## Sommerfeld coefficient and maximum lasting d-shell moment for a set of crystals that contain aluminium

In w2dynamics 1.1.5 on the bands of Quantum ESPRESSO 7.5, we ran PBEsol+DMFT calculations on 7 crystals that contain aluminium. The table holds the resulting Sommerfeld coefficient and maximum lasting d-shell moment. Before these calculations, the structures had been relaxed with another method, r2SCAN. The calculations assume a paramagnet at 600 K. Unlike the other columns, the mean atomic mass comes straight from the formula and not from the calculations.

```
crystal              mean atomic mass (u)  Sommerfeld coefficient γ (mJ/(K²·mol of atoms))  max. lasting moment of a d shell (μB)
Sc3Al3Ga2Ru (P-62m)                  50.7                                             1.15                                   0.05
NbAl (Cmmm)                          59.9                                             1.17                                   0.06
Al5Ru (I4/mcm)                       39.3                                             1.13                                   0.06
Al2Ru (Pnma)                         51.7                                             1.26                                   0.09
Al3RhRu2 (Cmmm)                      64.3                                             1.66                                   0.10
Al2Ru3Mo3 (R32)                      80.6                                             2.23                                   0.12
TiAl3N4 (Pm-3m)                      23.1                                             0.56                                   0.18
```

The maximum lasting d-shell moment ranges from 0.05 μB for Sc3Al3Ga2Ru to 0.18 μB for TiAl3N4. In this table, the Sommerfeld coefficient and the maximum lasting d-shell moment show no clear relation.